Calculated Poisson's ratio and elastic constant C12 of crystals that contain tellurium

Calculations with PET-OMat-S+D3(BJ), run in UPET 0.3.1, supplied the Poisson's ratio and elastic constant C12 of the 6 crystals that contain tellurium collected in the table below.

```
crystal     structure  Poisson's ratio  C12 (GPa)
Ga2Te5           I4/m             0.18       5.91
BaTe        rock salt             0.27       7.57
HgPbTe2           R3m             0.34      14.98
ZnHg2Te3        I-4m2             0.34      22.53
TlAgHg2Te4      I-42m             0.35      33.91
InAgHg2Te4      I-42m             0.36      36.57
```

Broadly speaking, a higher Poisson's ratio goes hand in hand with a higher elastic constant C12 in this table.